# Results for crystals of space group P4mm that contain copper: Fermi velocity and lattice parameter a

This table lists the Fermi velocity and lattice parameter a of 6 crystals of space group P4mm that contain copper. All values were calculated with PBEsol in SIESTA.

| crystal | mean Fermi velocity (×10⁵ m/s) | a (Å) |
|---|---|---|
| TiNbCu2 | 3.64 | 3.10 |
| ZrAlCuAg | 4.46 | 3.04 |
| TiAlCoCu | 3.03 | 2.81 |
| TaAlCuAg | 6.50 | 2.85 |
| TiAlCuAg | 3.75 | 2.83 |
| NbAlCuAg | 6.47 | 2.85 |

The Fermi velocity and the lattice parameter a do not follow each other in any clear way in this set. TiNbCu2 has the largest lattice parameter a in the table, at 3.10 Å. TiAlCoCu has the smallest lattice parameter a, at 2.81 Å.

Keep in mind that these calculations do not show whether every crystal here can be made. Some of them exist only on paper.